**Work function and density of states near the Fermi level for single layers**

The data set covers 9 single layers. For each crystal it gives work function and density of states near the Fermi level, calculated with revPBE using GPAW. The crystal structures were relaxed with PBE before these calculations.

\begin{tabular}{lrr}
\hline
crystal & work function (eV) & DOS within 0.2 eV of the Fermi level (states/eV per atom) \\
\hline
YCI & 4.28 & 0.297 \\
TaSnSe3S & 5.18 & 0.397 \\
NbSnSe3S & 5.22 & 0.410 \\
Ti2WSn2Se10 & 5.24 & 0.389 \\
VSnSe3S & 5.42 & 0.458 \\
GePbSe2S2 & 5.77 & 0.241 \\
Nb2ReMoS8 & 5.79 & 0.302 \\
Hf2VS6 & 5.91 & 0.492 \\
VSn2S6 & 5.93 & 0.358 \\
\hline
\end{tabular}

In this table, density of states near the Fermi level and work function show no clear relation. The 3 crystals that contain vanadium have a mean work function of 5.75 eV. The others have a mean of 5.25 eV.